The table below lists the longitudinal speed of sound, elastic constant C12 and Debye temperature of 6 crystals of space group P3_221, all calculated with r2SCAN in VASP.

```
crystal	longitudinal speed of sound (km/s)	C12 (GPa)	elastic Debye temperature (K)
GeO2	4.297	25.93	343
HgTe	1.802	3.10	112
HgS	2.071	7.57	136
HgSe	1.910	5.71	123
SiO2	6.090	7.88	573
Te	2.323	5.40	139
```

The order by Debye temperature and the order by longitudinal speed of sound match perfectly here. The series HgS 2.071 km/s, HgSe 1.910 km/s, HgTe 1.802 km/s shows the longitudinal speed of sound decreasing steadily as one element is swapped for the next one down its group.